### Product of resistivity and mean free path and c-axis Drude plasma energy of crystals of space group P4mm that contain ruthenium, calculated values

For 11 crystals of space group P4mm that contain ruthenium, the product of resistivity and mean free path and c-axis Drude plasma energy given below were calculated at the r2SCAN level using the unnamed code.

| crystal | resistivity × mean free path (×10⁻¹⁶ Ω m²) | c-axis Drude plasma energy (eV) |
|---|---|---|
| VIrRuGe | 7.7 | 5.872 |
| NbCuRhRu | 14.8 | 3.479 |
| Al3NiCuRu | 11.0 | 4.780 |
| Al3NiPtRu | 13.1 | 3.565 |
| ZrTaNbRu3 | 9.6 | 4.850 |
| HfTaNbRu3 | 10.6 | 4.514 |
| TiTaNbRu3 | 10.2 | 4.139 |
| IrRuSiGe | 10.3 | 5.495 |
| CuRuMo2 | 9.9 | 4.218 |
| NbGaRhRu | 11.1 | 4.273 |
| Al3NiRhRu | 16.8 | 3.838 |

Of all entries, the product of resistivity and mean free path is largest for Al3NiRhRu, at 16.8 ×10⁻¹⁶ Ω m², and smallest for VIrRuGe, at 7.7 ×10⁻¹⁶ Ω m². A larger product of resistivity and mean free path is, for the most part, accompanied by a lower c-axis Drude plasma energy. The tendency does not hold for Al3NiCuRu compared with TiTaNbRu3. Although the product of resistivity and mean free path of Al3NiCuRu is larger, 11.0 ×10⁻¹⁶ Ω m² as opposed to 10.2 ×10⁻¹⁶ Ω m², its c-axis Drude plasma energy of 4.780 eV is higher than the 4.139 eV of TiTaNbRu3. The comparison of HfTaNbRu3 with CuRuMo2 yields a further exception. Of the two, HfTaNbRu3 has the larger product of resistivity and mean free path, 10.6 ×10⁻¹⁶ Ω m² as opposed to 9.9 ×10⁻¹⁶ Ω m². Its c-axis Drude plasma energy, however, is higher: 4.514 eV for HfTaNbRu3 against 4.218 eV for CuRuMo2. Separating the table into the 3 crystals that contain rhodium and the rest gives mean values of product of resistivity and mean free path of 14.2 ×10⁻¹⁶ Ω m² and 10.3 ×10⁻¹⁶ Ω m², respectively.